**Notes on band gap and effective hole mass in crystals of three elements**

Table of band gap and effective hole mass, calculated with SCAN in VASP, covering 8 crystals of three elements. Before these runs the structures were relaxed with a different method, PBE. Mean atomic mass comes straight from the formula, not from the calculations.

| crystal | structure | mean atomic mass (u) | band gap (eV) | hole mass (mₑ) |
|---|---|---|---|---|
| Ag2SeBr6 | Fm-3m | 86 | 1.369 | 1.06 |
| AgBS2 | R3m | 46 | 0.807 | 0.69 |
| Al5P4N | Imm2 | 27 | 0.923 | 0.44 |
| LiBiO3 | R-3 | 53 | 1.425 | 3.46 |
| BaCO3 | Pnma | 39 | 4.796 | 2.38 |
| Ti3N2O3 | Cmc2_1 | 27 | 2.090 | 1.72 |
| CaV2O6 | C2/m | 26 | 2.971 | 5.66 |
| Hf2Si3C5 | R3m | 50 | 1.065 | 0.50 |

There is a general tendency here for a larger effective hole mass to go with a larger band gap. The trend fails for AgBS2 and Al5P4N. Although the effective hole mass of AgBS2 is larger (0.69 mₑ, against 0.44 mₑ), its band gap is smaller, at 0.807 eV against 0.923 eV. Range of effective hole mass: from 0.44 mₑ for Al5P4N up to 5.66 mₑ for CaV2O6.